I calculated the maximum atomic spin moment and volume per atom of 17 crystals of space group P2_1/c with PBE, using VASP 6.6.1, and the values are collected in the table below. Unlike the other columns, the mean atomic mass needs no calculation. The formula determines it. As usual for PBE, the volumes are likely slightly larger than measured and the densities slightly too low.

| crystal | max. spin moment of an atom (μB) | mean atomic mass (u) | volume per atom (Å³) |
|---|---|---|---|
| Cr2FeAs12 | 2.19 | 70.6 | 19.48 |
| CsV2AuPt | 2.30 | 125.4 | 27.01 |
| BaFeSi | 1.83 | 73.8 | 25.54 |
| Mn2Al8Ge | 0.00 | 36.2 | 15.99 |
| Cr2FeSi2P10 | 1.74 | 35.0 | 15.60 |
| SrNi2P3 | 0.00 | 49.7 | 19.04 |
| LiMnP2 | 0.00 | 31.0 | 13.41 |
| Ba2CoP3 | 0.00 | 71.1 | 24.27 |
| HfCrFeSn2 | 2.64 | 104.8 | 18.04 |
| MnSe2O6 | 2.72 | 34.3 | 14.57 |
| Na2CuSi2O6 | 0.60 | 23.8 | 13.49 |
| Na2CuC2O6 | 0.57 | 20.9 | 12.21 |
| Na2CuGe2O6 | 0.58 | 31.9 | 14.91 |
| CrPbP | 2.21 | 96.7 | 20.48 |
| VMnO4 | 3.05 | 28.3 | 9.91 |
| VWO4 | 1.83 | 49.8 | 11.02 |
| NaMnF4 | 3.69 | 25.7 | 13.56 |

Mean atomic mass and maximum atomic spin moment don't seem to be connected here in any obvious way. I averaged the maximum atomic spin moment separately: 0.58 μB for the 3 crystals that contain copper, and 1.73 μB for the rest.